# Data set: minimum direct gaps of crystals that contain phosphorus

What follows is a table of minimum direct gaps for 11 crystals that contain phosphorus, computed with CP2K at the rev-vdW-DF2 level. Structural relaxation was done in a separate, earlier step with r2SCAN, and the values here were computed on the resulting structures. The column with the mean atomic mass is taken from the formula of each crystal rather than from the calculations.

\begin{tabular}{lrrr}
\hline
crystal & structure & minimum direct gap (eV) & mean atomic mass (u) \\
\hline
AlInAsP & Pm & 0.922 & 61.92 \\
Al7Sb3P4 & R3m & 0.424 & 48.43 \\
GaIn2AsP2 & Imm2 & 0.369 & 72.71 \\
Al2GaAsP2 & Imm2 & 1.608 & 43.43 \\
AlGaInP3 & Cm & 1.555 & 50.74 \\
Ga7As6P & R3m & 0.441 & 69.18 \\
RuPSe & P2\_1/c & 0.875 & 70.34 \\
Al3GaAs2P2 & Pm & 1.537 & 45.31 \\
Ga2In2AsP3 & Pmm2 & 0.425 & 67.12 \\
Al7As6P & R3m & 2.025 & 47.81 \\
NaPF4 & R-3m & 3.228 & 21.66 \\
\hline
\end{tabular}

The minimum direct gap ranges from 0.369 eV for GaIn2AsP2 up to 3.228 eV for NaPF4. As a rule, though not without exceptions, the crystals whose mean atomic mass is higher are those whose minimum direct gap is smaller. Set against Al7Sb3P4, RuPSe breaks the pattern: with 70.34 u its mean atomic mass is higher than the 48.43 u of Al7Sb3P4, but with 0.875 eV its minimum direct gap is larger than the 0.424 eV of Al7Sb3P4.